This table holds calculated elastic constant C33 and band gap for 8 crystals of space group P-4m2. The method is PBE, and the program is VASP 6.6.1. Band gaps calculated with PBE are usually smaller than measured ones.

| crystal | C33 (GPa) | band gap (eV) |
|---|---|---|
| Ge3Sn | 84.9 | 0.0 |
| InBAs2 | 142.8 | 0.0 |
| GaAlSb2 | 74.5 | 0.3 |
| B2PN | 492.4 | 0.5 |
| YInN2 | 131.6 | 0.5 |
| Al2SbP | 96.5 | 0.6 |
| AlBP2 | 230.6 | 0.7 |
| RbScZnN2 | 82.0 | 0.8 |

The elastic constant C33 and the band gap vary here without any clear connection.